Here are 12 crystals of space group I4/mmm with their shear modulus and bulk modulus. The values were calculated with MACE-MPA-0, using MACE. The mean atomic mass column did not need any calculation, since it comes straight from the chemical formula.

| crystal | mean atomic mass (u) | shear modulus (GPa) | bulk modulus (GPa) |
|---|---|---|---|
| Li2Ta2CdO7 | 50 | 65.75 | 118.0 |
| V7Mn | 51 | 58.61 | 203.2 |
| Ba3In2O6 | 67 | 34.56 | 84.2 |
| Sc2Ga2P3N | 42 | 49.01 | 99.4 |
| TaMo2 | 124 | 113.41 | 314.6 |
| YGaIn2N4 | 56 | 85.03 | 159.7 |
| CuPdSn | 96 | 29.73 | 104.1 |
| Na5Ag3O4 | 42 | 25.48 | 40.9 |
| Ca8Sb4H2O | 55 | 30.78 | 44.2 |
| MnCo4Ni2Pt | 75 | 106.38 | 192.5 |
| Sn | 119 | 12.23 | 34.0 |
| Fe2Au3 | 141 | 41.15 | 141.7 |

On the whole, the shear modulus goes up with the bulk modulus: where the bulk modulus is higher, the shear modulus is mostly higher too. An example that does not fit is V7Mn, whose bulk modulus of 203.2 GPa is higher than the 159.7 GPa of YGaIn2N4, while its shear modulus, at 58.61 GPa, is lower than the 85.03 GPa of YGaIn2N4. Of the crystals in the table, TaMo2 has the highest shear modulus (113.41 GPa) and Sn the lowest shear modulus (12.23 GPa).